## Computed bulk modulus, transverse speed of sound, Poisson's ratio and band gap for crystals that contain tellurium

Calculated with LDA in Quantum ESPRESSO, the bulk modulus, transverse speed of sound, Poisson's ratio and band gap of 14 crystals that contain tellurium are collected in the table below.

| crystal | structure | bulk modulus (GPa) | transverse speed of sound (km/s) | Poisson's ratio | band gap (eV) |
|---|---|---|---|---|---|
| Zn4TeO7 | F-43m | 153.33 | 2.40 | 0.4063 | 0.0 |
| SnPb3Te4 | Pm-3m | 50.09 | 1.93 | 0.2473 | 0.0 |
| CdTe | rock salt | 65.52 | 1.81 | 0.3289 | 0.0 |
| ZnHg2Te3 | I-4m2 | 50.30 | 1.51 | 0.3475 | 0.0 |
| HgTe | wurtzite | 47.49 | 1.33 | 0.3636 | 0.0 |
| TeSe5 | C2 | 39.57 | 2.02 | 0.2465 | 0.2 |
| ZnCd2HgTe4 | P-4m2 | 49.23 | 1.60 | 0.3468 | 0.2 |
| Zn4TeSe2S | Amm2 | 67.73 | 2.36 | 0.3057 | 0.5 |
| GaInCdTe4 | I-4 | 35.34 | 1.75 | 0.2742 | 0.9 |
| Zn4TeSe3 | P-43m | 67.47 | 2.27 | 0.3106 | 1.0 |
| Be2TeSe | P-4m2 | 72.99 | 3.15 | 0.2255 | 1.6 |
| Cs2Te | antifluorite | 13.41 | 0.98 | 0.3670 | 1.7 |
| Rb2Te | antifluorite | 15.12 | 1.29 | 0.3293 | 1.8 |
| Be2TeSe | I-42d | 73.18 | 3.16 | 0.2247 | 2.0 |

The bulk modulus and the transverse speed of sound tend to rise together: crystals with a higher bulk modulus mostly show a higher transverse speed of sound. Compare ZnHg2Te3 and TeSe5. Although the bulk modulus of ZnHg2Te3 is higher (50.30 GPa against 39.57 GPa), its transverse speed of sound (1.51 km/s) is lower than the 2.02 km/s of TeSe5. On average, the bulk modulus is 77.61 GPa for the 5 crystals that contain zinc and 45.86 GPa for the rest. Of all entries, Zn4TeO7 shows the highest bulk modulus and Cs2Te the lowest, with 153.33 GPa and 13.41 GPa respectively.